Crystals that contain sulfur: minimum direct gaps

Calculated minimum direct gaps for 14 crystals that contain sulfur are given in the table. The calculations used PBE0@PBE as implemented in GPAW. These values refer to structures relaxed beforehand with PBEsol. For clarity, the mean atomic mass is derived from the formula and is not a calculated result.

```
crystal	structure	mean atomic mass (u)	minimum direct gap (eV)
CaS	rock salt	36.1	5.12
KLiS	P4/nmm	26.0	5.03
RbLiS	P4/nmm	41.5	4.77
Mg3Se2S	I-4m2	43.8	4.43
LuAgS2	R-3m	86.7	4.14
K4SnS4	P-43m	44.8	3.76
Al2GaInS6	R3	43.1	3.48
MgZn3Se2S2	P3m1	55.3	3.39
Zn2SeS	P3m1	60.4	3.32
Zn2SeS	R3m	60.4	3.31
ZnCd2S3	P3m1	64.4	2.97
CdS	zinc blende	72.2	2.75
Bi4SeS5	P2_1/m	107.5	2.32
Cd5HgSe4S2	P3m1	95.2	1.69
```

As a rule, though not without exceptions, a larger minimum direct gap goes together with a lower mean atomic mass in this table. Compare LuAgS2 with Zn2SeS (P3m1). The minimum direct gap is 4.14 eV for LuAgS2 and 3.32 eV for Zn2SeS (P3m1), so it is larger for LuAgS2, yet the mean atomic mass of LuAgS2, 86.7 u, is higher than the 60.4 u of Zn2SeS (P3m1).

For the 3 crystals that contain cadmium, the minimum direct gap averages 2.47 eV. The remaining crystals average 3.92 eV. At the upper end of the minimum direct gap values is CaS with 5.12 eV. At the lower end is Cd5HgSe4S2 with 1.69 eV.